## Crystals of space group P3m1 that contain arsenic and their calculated elastic constant C12, volume per atom, shear modulus and elastic constant C33

In the table below are the elastic constant C12, volume per atom, shear modulus and elastic constant C33 of 11 crystals of space group P3m1 that contain arsenic. These values were not taken from elsewhere but calculated by us with PET-OMat-S in UPET 0.3.1.

\begin{tabular}{lrrrr}
\hline
crystal & C12 (GPa) & volume per atom (Å³) & shear modulus (GPa) & C33 (GPa) \\
\hline
Ga4In2Sb3As3 & 31.3 & 28.89 & 27 & 99 \\
Ga3InSb2As2 & 34.3 & 28.41 & 28 & 106 \\
AlInSbAs & 34.6 & 29.73 & 26 & 104 \\
Al4SbAs3 & 38.0 & 25.13 & 34 & 126 \\
Ga3InAs4 & 39.3 & 25.28 & 32 & 121 \\
In3AsPN & 42.5 & 23.77 & 27 & 126 \\
AlB2Sb2As & 43.6 & 20.20 & 60 & 204 \\
AlIn5As3N3 & 49.0 & 21.30 & 28 & 143 \\
In4B4As3PN4 & 62.4 & 14.97 & 68 & 293 \\
AlGa4B3As4N4 & 65.7 & 14.13 & 75 & 298 \\
NiCuSbAs & 82.5 & 17.10 & 29 & 150 \\
\hline
\end{tabular}

The elastic constant C33 ranges from 99 GPa for Ga4In2Sb3As3 up to 298 GPa for AlGa4B3As4N4. There is a general tendency for the elastic constant C33 to be lower where the volume per atom is larger, even if not every crystal follows it. The comparison between AlInSbAs and Ga4In2Sb3As3 runs the other way. Although the volume per atom of AlInSbAs is larger, at 29.73 Å³ against 28.89 Å³, its elastic constant C33 is higher, at 104 GPa against 99 GPa. Taking the mean elastic constant C33 separately, we obtain 265 GPa for the 3 crystals that contain boron and 122 GPa for all others.